This section records the density of states near the Fermi level and distance to the site's neighbours calculated for 9 point defects in crystals that contain silicon. All values came from PBEsol calculations carried out in GPAW.

```
crystal	crystal structure	defect	DOS within 0.4 eV of the Fermi level (states/eV per atom)	mean distance to neighbours (Å)
Si3Ge2C	Imm2	25% P	0.152	2.32
Si5Ge2C3	Cm	P-doped, cell of 30 atoms	0.170	1.84
W4Si5Ge3	Amm2	Bi-doped, cell of 36 atoms	0.204	2.76
PdPtSiGe	Pmn2_1	25% Ga	0.247	2.66
SiGe2Sn	P6_3mc	25% Nb, +0.8% biaxial strain in the (0001) plane	0.275	2.53
ZrTiSi4	F222	25% W	0.279	2.73
Co3NiSi8	Cmmm	12.5% Ge	0.284	2.35
ZrCuSi2	P4/nmm	25% Hf	0.374	2.83
Ti3NbSi4	Pmmm	16.7% Hf, +1% biaxial strain in the (001) plane	0.583	2.83
```

The table showed a tendency for the distance to the site's neighbours to be larger in crystals where the density of states near the Fermi level was higher. Compared with Bi-doped W4Si5Ge3, Co3NiSi8 with 12.5% Ge had a higher density of states near the Fermi level, 0.284 states/eV per atom against 0.204 states/eV per atom, and yet a smaller distance to the site's neighbours, 2.35 Å against 2.76 Å, contrary to the tendency.